Calculated distance to the site's neighbours, gap between filled and empty levels and change in volume per atom for chromium-doped crystals

The table below gives the distance to the site's neighbours, gap between filled and empty levels and change in volume per atom of 10 chromium-doped crystals, as calculated with HSE06 in the unnamed plane-wave code.

\begin{tabular}{lrrrrr}
\hline
crystal & crystal structure & defect & mean distance to neighbours (Å) & gap between filled and empty levels (eV) & change in volume (\%) \\
\hline
GaCuSe2 & I-42d & Cr-doped, cell of 32 atoms & 2.55 & 0.7 & 1.23 \\
MnGa2Se4 & I-4 & Cr-doped, cell of 35 atoms & 2.54 & 1.9 & 0.26 \\
CuInS2 & I-42d & Cr-doped, cell of 40 atoms & 2.47 & 0.5 & 0.80 \\
CaF2 & fluorite & Cr-doped, cell of 24 atoms & 2.32 & 4.4 & -0.95 \\
Hf3N4 & I-43d & Cr-doped, cell of 28 atoms & 2.29 & 0.8 & -0.64 \\
BiFeO3 & R3c & Cr-doped, cell of 40 atoms & 2.10 & 3.3 & -2.95 \\
Al2O3 & R-3c & Cr-doped, cell of 40 atoms & 1.96 & 5.9 & 0.92 \\
Ta2O5 & Cmmm & Cr-doped, cell of 28 atoms & 1.87 & 2.4 & -1.59 \\
SiO2 & P4\_2/mnm & Cr-doped, cell of 48 atoms & 1.86 & 2.1 & 1.18 \\
ZrSiO4 & I4\_1/amd & Cr-doped, cell of 48 atoms & 1.73 & 3.7 & 1.01 \\
\hline
\end{tabular}

No clear tendency is found when the gap between filled and empty levels is compared with the change in volume per atom in this set. The change in volume per atom ranges from -2.95 % for Cr-doped BiFeO3 to 1.23 % for Cr-doped GaCuSe2.